Table: density and density of states near the Fermi level of crystals that contain silicon

For 10 crystals that contain silicon, the density and density of states near the Fermi level were calculated with HSE06 using the unnamed plane-wave code. The results are tabulated below.

```
crystal     structure  density (g/cm³)  DOS within 0.2 eV of the Fermi level (states/eV per atom)
WSi2           I4/mmm            9.943                                                        0.1
CoPtSiGe       Pmn2_1           10.659                                                        0.1
TiNbSi4          F222            4.949                                                        0.2
TiVSi2Ge2        F222            5.943                                                        0.2
LaSi2        I4_1/amd            4.987                                                        0.3
HfTiSi          P-62m            8.244                                                        0.4
HfTi2WSi4          Pm            7.947                                                        0.4
CoPd2W2Si4       P3m1            9.281                                                        0.4
TaVSi          P4/nmm            9.373                                                        0.5
Ti2W2SiGe        P4mm            9.930                                                        0.5
```

No clear tendency linked the density of states near the Fermi level to the density among these crystals. Although the density was almost equal for WSi2 and Ti2W2SiGe (9.943 g/cm³, 9.930 g/cm³), the density of states near the Fermi level was 0.1 states/eV per atom for WSi2 and 0.5 states/eV per atom for Ti2W2SiGe. At the top of the range for density stood CoPtSiGe with 10.659 g/cm³, and at the bottom stood TiNbSi4 with 4.949 g/cm³. The mean density was 9.275 g/cm³ among the 4 crystals that contain tungsten and 7.359 g/cm³ among the rest.